The table below lists the density and volume per atom of 10 crystals that contain lead, all calculated with r2SCAN in the unnamed code.

| crystal | density (g/cm³) | volume per atom (Å³) |
|---|---|---|
| ZrHfPb4 (P-1) | 12.048 | 25.23 |
| Hf3Pb3N8 (Imm2) | 10.485 | 14.36 |
| BaPb2 (Pnma) | 7.868 | 38.81 |
| Ge3PbO8 (Cmmm) | 7.355 | 10.41 |
| TaSiGe4Pb2 (P-42m) | 6.988 | 27.15 |
| Zn2PbSe2S (P-3m1) | 6.952 | 21.02 |
| Pb2SO5 (C2/m) | 6.949 | 15.72 |
| SiGe4Pb3 (P-43m) | 6.763 | 28.86 |
| Pb2SeS3 (Fmm2) | 6.603 | 24.71 |
| Si2Ge2PbC (P3m1) | 6.071 | 19.18 |

The density and the volume per atom do not appear to be related in any obvious way here. Density is related to the other two quantities simply: it is the mean atomic mass over the volume per atom. Taking the mass in u and the volume in Å³, a factor of 1.6605 converts the ratio to g/cm³.